Notes on ionisation energy, electron affinity and minimum direct gap of films that contain oxygen

I used VASP with r2SCAN to calculate the ionisation energy, electron affinity and minimum direct gap of the 7 films that contain oxygen in this table. Before these calculations I had relaxed all crystal structures with PBE.

| crystal | crystal structure | film | ionisation energy (eV) | electron affinity (eV) | minimum direct gap (eV) |
|---|---|---|---|---|---|
| GeO2(0001) | P3_221 | 7.7 Å | 8.6 | 5.505 | 3.2 |
| NaSbO3(10-11) | R-3 | 18.0 Å | 6.6 | 4.408 | 2.3 |
| ZnSnO3(100) | C2/m | 12.6 Å | 6.4 | 5.290 | 1.1 |
| HfO2(100) | – | 10 Å, O at the surface | 7.3 | 2.762 | 4.6 |
| TiO2(100) | rutile | 13.9 Å | 8.0 | 5.402 | 2.6 |
| PbSb2O6(11-20) | P-31m | 8.1 Å | 7.5 | 4.872 | 2.7 |
| Na6PbO5(100) | I4mm | 11.7 Å | 3.7 | 3.457 | 0.3 |

Of all entries, HfO2(100) comes out with the largest minimum direct gap (4.6 eV). The smallest minimum direct gap is that of Na6PbO5(100), at 0.3 eV. Sorting by ionisation energy roughly sorts by minimum direct gap too, since higher ionisation energies tend to come with larger minimum direct gaps. TiO2(100) and HfO2(100) go against this. TiO2(100) has the higher ionisation energy of the two, 8.0 eV compared with 7.3 eV, but its minimum direct gap, 2.6 eV, is smaller than the 4.6 eV of HfO2(100).